**Point defects in crystals that contain carbon: outward shift of the neighbours, defect formation energy, density of states near the Fermi level and maximum shift of a host atom**

The table below lists the outward shift of the neighbours, defect formation energy, density of states near the Fermi level and maximum shift of a host atom of 10 point defects in crystals that contain carbon, as calculated with r2SCAN in VASP 6.6.1.

```
crystal,crystal structure,defect,mean outward shift of neighbours (Å),defect formation energy (eV),DOS within 0.4 eV of the Fermi level (states/eV per atom),max. shift of a host atom (Å)
Hf4CN3,Cmmm,"N vacancy (site 1 of 2), cell of 31 atoms",0.023,3.48,0.249,0.0
Ta3Nb2CN4,P3m1,"C vacancy, cell of 39 atoms",0.035,2.14,0.236,0.0
Ti3CN2,P-3m1,"C vacancy, cell of 23 atoms",0.072,1.47,0.375,0.1
TiNbAlC,P-3m1,"Al vacancy, cell of 31 atoms",-0.003,3.29,0.425,0.1
Hf3Al2WC2,P3m1,"Hf vacancy (site 2 of 3), cell of 31 atoms",0.094,5.83,0.434,0.1
Ti2NbCN2,P3m1,"Ti vacancy (next to 6 N), cell of 23 atoms",0.093,3.51,0.326,0.1
ZrHfCN,R3m,"C vacancy, cell of 27 atoms",0.091,2.26,0.254,0.1
Hf2InC,P6_3/mmc,"Hf vacancy, cell of 31 atoms",0.115,5.28,0.399,0.1
TaMoCN,P3m1,"Mo vacancy (site 2 of 2), cell of 31 atoms",0.059,3.43,0.354,0.1
Si2Ge3C,P3m1,"Si-on-C antisite, cell of 24 atoms",0.261,-2.39,0.091,0.3
```

A larger maximum shift of a host atom tends to go with a larger outward shift of the neighbours in this table. This does not hold for the Al vacancy in TiNbAlC and the C vacancy in Ta3Nb2CN4. The maximum shift of a host atom of the Al vacancy in TiNbAlC is larger (0.1 Å against 0.0 Å), but its outward shift of the neighbours is smaller (-0.003 Å against 0.035 Å). Of the crystals listed, the Si-on-C antisite in Si2Ge3C has the largest outward shift of the neighbours, at 0.261 Å, and the Al vacancy in TiNbAlC the smallest, at -0.003 Å. All defects were treated as neutral. Their energies are given for atoms exchanged with the pure elements.